Results for crystals of space group R3m that contain oxygen: Poisson's ratio, longitudinal speed of sound, Young's modulus and maximum zone-centre phonon frequency without LO shift

Listed are 13 crystals of space group R3m that contain oxygen with their Poisson's ratio, longitudinal speed of sound, Young's modulus and maximum zone-centre phonon frequency without LO shift, as calculated in SevenNet with SevenNet-l3i5.

```
crystal	Poisson's ratio	longitudinal speed of sound (km/s)	Young's modulus (GPa)	max. phonon at Γ, no LO shift (cm⁻¹)
HgGeSnO	0.3796	2.9	31	535
CdCuO2	0.4330	4.5	42	447
Zn2In2CdO6	0.3681	5.3	100	615
MgZnO2	0.3436	6.6	114	526
ScGaCuO4	0.3770	6.7	122	620
Zn3Ga2O6	0.3687	6.2	122	609
SrHfO2F2	0.3213	5.2	129	671
ScZnInO4	0.3389	6.3	135	586
ZrHfPb2O6	0.3074	4.7	137	769
Zr2Hf3NO4	0.4109	5.6	143	746
MgGa3InCdO8	0.3349	6.2	148	663
MgScGaO4	0.3176	7.5	166	629
HfTiCO	0.3074	5.6	209	636
```

Where the Young's modulus was higher, the Poisson's ratio was mostly lower. Zr2Hf3NO4 and MgZnO2 did not fit the tendency. Zr2Hf3NO4 had the higher Young's modulus, 143 GPa against 114 GPa, and still the higher Poisson's ratio, 0.4109 against 0.3436. Calculations of this kind do not show whether all of these crystals can be made, and some of them exist only on paper.